Results for crystals that contain boron: band gap and volume per atom

I ran PBEsol calculations in Quantum ESPRESSO for 8 crystals that contain boron, and the table gives the resulting band gap and volume per atom. The mean atomic mass follows from the formula alone and was not calculated. Whether each of these crystals can be synthesised is not something these calculations reveal, and some of them exist only on paper.

```
crystal	structure	band gap (eV)	mean atomic mass (u)	volume per atom (Å³)
Ta6WB7	C2/m	0.000	96.09	11.69
Al2B3As5	R3m	0.181	46.10	17.16
K3Ta3B2O12	P-62m	2.735	43.69	13.11
B2SbP	P3m1	0.257	43.59	14.59
Nb2VB6	R-3m	0.000	33.51	8.69
AlB3AsP3	P3m1	0.000	28.41	14.03
MgB	P6_3/mmc	0.000	17.56	13.12
CaLiMg3B3N6	R-3m	2.201	16.89	10.54
```

K3Ta3B2O12 and MgB are practically equal in volume per atom (13.11 Å³, 13.12 Å³) yet differ clearly in band gap (2.735 eV, 0.000 eV). The band gap does not follow the volume per atom in any recognisable pattern here.